## Films with (100) faces: surface energy and mean nearest-neighbour distance

Using UPET 0.3.1 with PET-MAD-S 1.6, surface energy and mean nearest-neighbour distance were computed for 10 films with (100) faces, and these values make up the table below.

```
crystal,crystal structure,film,surface energy (J/m²),mean nearest-neighbour distance (Å)
ZrTa4C5(100),C2/m,18.3 Å,3.635,2.16
ZnSnN2(100),Pca2_1,11.8 Å,1.378,1.99
NbWO4(100),Cmmm,3.5 Å,1.656,1.94
PbCl2(100),Pnma,15.1 Å,0.450,2.81
YSc5N6(100),C2/m,6.9 Å,1.624,2.26
CaPd2As2(100),I4/mmm,4.3 Å,0.762,2.52
Cs2PdI6(100),I4/mmm,9.2 Å,0.122,2.97
InAgSe2(100),P4/nmm,7.9 Å,0.381,2.57
Sc2InN3(100),C2/m,14.2 Å,2.467,2.20
Al2GaAs3(100),I-4m2,8.0 Å,0.794,2.43
```

If the rows are compared pairwise, the one with the higher surface energy usually has the smaller mean nearest-neighbour distance. Compare ZrTa4C5(100) with NbWO4(100). With 3.635 J/m² against 1.656 J/m², ZrTa4C5(100) has the higher surface energy, and still its mean nearest-neighbour distance is larger: 2.16 Å against 1.94 Å.

Likewise, compare Sc2InN3(100) with ZnSnN2(100). The surface energy of Sc2InN3(100) is higher (2.467 J/m² versus 1.378 J/m²), and still its mean nearest-neighbour distance of 2.20 Å is larger than that of ZnSnN2(100), which is 1.99 Å. At the top of the range stands ZrTa4C5(100), with a surface energy of 3.635 J/m². At the bottom stands Cs2PdI6(100), with 0.122 J/m².